Crystals of space group P-6m2 that contain selenium: volume per atom, elastic constant C11 and Young's modulus

This table contains calculated values of the volume per atom, elastic constant C11 and Young's modulus for 11 crystals of space group P-6m2 that contain selenium. The calculations were made with PET-OMat-S in UPET 0.3.1.

| crystal | volume per atom (Å³) | C11 (GPa) | Young's modulus (GPa) |
|---|---|---|---|
| V2PSe | 14.5 | 201.2 | 224.53 |
| FeNiTeSe | 17.6 | 103.3 | 46.84 |
| V2CuAuSe4 | 19.4 | 82.8 | 67.41 |
| Mn2TeSe | 21.2 | 58.0 | 51.20 |
| Mg2TeSe | 23.9 | 88.4 | 61.01 |
| Ca3Se2S | 25.7 | 88.5 | 75.21 |
| Y2Se2S | 30.1 | 89.1 | 44.29 |
| Sc2Te2Se | 30.9 | 76.9 | 45.21 |
| Ca3Te2Se | 31.0 | 66.1 | 56.11 |
| Sr3Te2Se | 36.0 | 56.0 | 48.81 |
| Ba3Te2Se | 42.1 | 47.5 | 40.42 |

Where the elastic constant C11 is higher, the volume per atom is usually smaller. Y2Se2S does not follow this tendency. Compared with V2CuAuSe4, it has the higher elastic constant C11 (89.1 GPa against 82.8 GPa), but the larger volume per atom (30.1 Å³ against 19.4 Å³). Replacing one element by the next in its group gives the series Ca3Te2Se 31.0 Å³, Sr3Te2Se 36.0 Å³, Ba3Te2Se 42.1 Å³. The volume per atom increases throughout. A volume per atom of 42.1 Å³ is calculated for Ba3Te2Se, the largest value in the table. The smallest, 14.5 Å³, belongs to V2PSe.